Results for crystals that contain vanadium: volume per atom and shear modulus

Below are the volume per atom and shear modulus of 8 crystals that contain vanadium. All values were calculated with PET-OMat-S using UPET 0.3.1.

| crystal | volume per atom (Å³) | shear modulus (GPa) |
|---|---|---|
| TaNbVN3 (P-6m2) | 10.3 | 212 |
| VSi2 (P6_422) | 12.8 | 134 |
| VAlFe2 (Heusler) | 11.6 | 134 |
| Hf6VSiC4 (P-6m2) | 14.8 | 104 |
| VNi3 (Pmmn) | 11.2 | 89 |
| V3Al3BiSb2 (C2) | 17.5 | 76 |
| TaNbV2Se8 (P-1) | 21.4 | 44 |
| Ba2LaVO6 (I4/m) | 15.6 | 37 |

Shear modulus ranges from 37 GPa for Ba2LaVO6 to 212 GPa for TaNbVN3. The table shows a tendency for a higher shear modulus to go along with a smaller volume per atom. VSi2 and VNi3 go against this tendency. The shear modulus of VSi2 is higher (134 GPa against 89 GPa), but its volume per atom is larger (12.8 Å³ against 11.2 Å³).